Volume per atom and density for crystals that contain chromium

This table collects 10 crystals that contain chromium together with their volume per atom and density. The values come from calculations with MACE-MPA-0, run in MACE. Unlike the other columns, the mean atomic mass is not calculated from the crystal structure but from the formula alone.

| crystal | structure | volume per atom (Å³) | mean atomic mass (u) | density (g/cm³) |
|---|---|---|---|---|
| CrMoPb2O8 | I-4m2 | 17.449 | 57.5 | 5.5 |
| CrAgS2 | R3m | 18.765 | 56.0 | 5.0 |
| CrReO4 | Immm | 10.813 | 50.4 | 7.7 |
| Cr3Fe3Ni2P2 | P-4m2 | 13.487 | 50.3 | 6.2 |
| SrNbCrSnO6 | F-43m | 12.928 | 44.7 | 5.7 |
| Cr2MoCN2 | Amm2 | 8.793 | 40.0 | 7.6 |
| TiCr2Si6 | C222 | 12.589 | 35.6 | 4.7 |
| CrN | NiAs type | 8.213 | 33.0 | 6.7 |
| Cr2FeO4 | spinel | 11.144 | 32.0 | 4.8 |
| Ti3Cr3C2N4 | P3m1 | 8.855 | 31.6 | 5.9 |

The largest volume per atom belongs to CrAgS2 (18.765 Å³), and the smallest to CrN (8.213 Å³). As a general tendency, the volume per atom is larger where the mean atomic mass is higher.

Cr2MoCN2 and Cr2FeO4 go against this. With 40.0 u, Cr2MoCN2 has the higher mean atomic mass (for Cr2FeO4 it is 32.0 u), but the volume per atom of Cr2MoCN2, 8.793 Å³, is smaller than that of Cr2FeO4, 11.144 Å³. Here is one more case that breaks the pattern. The mean atomic mass is higher for CrReO4 (50.4 u) than for SrNbCrSnO6 (44.7 u), yet the volume per atom of CrReO4, 10.813 Å³, is smaller than the 12.928 Å³ found for SrNbCrSnO6. Averaged over the 3 crystals that contain nitrogen, the volume per atom is 8.620 Å³. Over all the others, it is 13.882 Å³.